Here we collect the minimum direct gap and ionisation energy of 11 films that contain oxygen. Every value was calculated with PW91, using VASP 6.6.1. For the geometry, we relied on structures that had already been relaxed with PBE.

```
crystal         crystal structure    film  minimum direct gap (eV)  ionisation energy (eV)
Cu2O(111)                   Pn-3m   9.9 Å                    0.500                     4.9
ZnSnO3(11-20)                 R3c  10.7 Å                    0.845                     7.0
MgHf2O5(010)                 Cmcm  10.3 Å                    3.546                     7.1
LuScO3(001)                  C2/m   5.9 Å                    3.735                     6.0
ZrO2(001)                I4_1/amd  13.5 Å                    3.236                     6.0
MgCdO2(110)                P4/mmm   4.6 Å                    1.987                     4.4
Ta2O5(010)                   Cmmm  19.7 Å                    1.925                     5.7
TaNO(010)                  P2_1/c  10.1 Å                    0.666                     3.3
HfO2(100)                  Pca2_1  10.6 Å                    4.116                     7.1
SiO2(001)                P4_12_12   8.9 Å                    3.561                     8.2
Ba2LaNbO6(010)               C2/m   9.2 Å                    2.030                     5.0
```

Of all the crystals in the table, SiO2(001) has the highest ionisation energy at 8.2 eV, while TaNO(010) has the lowest ionisation energy at 3.3 eV. On the whole, crystals with a larger minimum direct gap also have a higher ionisation energy, though not every pair follows this. Not all crystals follow this pattern. The minimum direct gap is larger for Ba2LaNbO6(010) (2.030 eV) than for ZnSnO3(11-20) (0.845 eV), whereas the ionisation energy of Ba2LaNbO6(010) (5.0 eV) is lower than that of ZnSnO3(11-20) (7.0 eV). LuScO3(001) and MgHf2O5(010) also go against the trend: LuScO3(001) has the larger minimum direct gap (3.735 eV against 3.546 eV), yet its ionisation energy of 6.0 eV is lower than the 7.1 eV of MgHf2O5(010).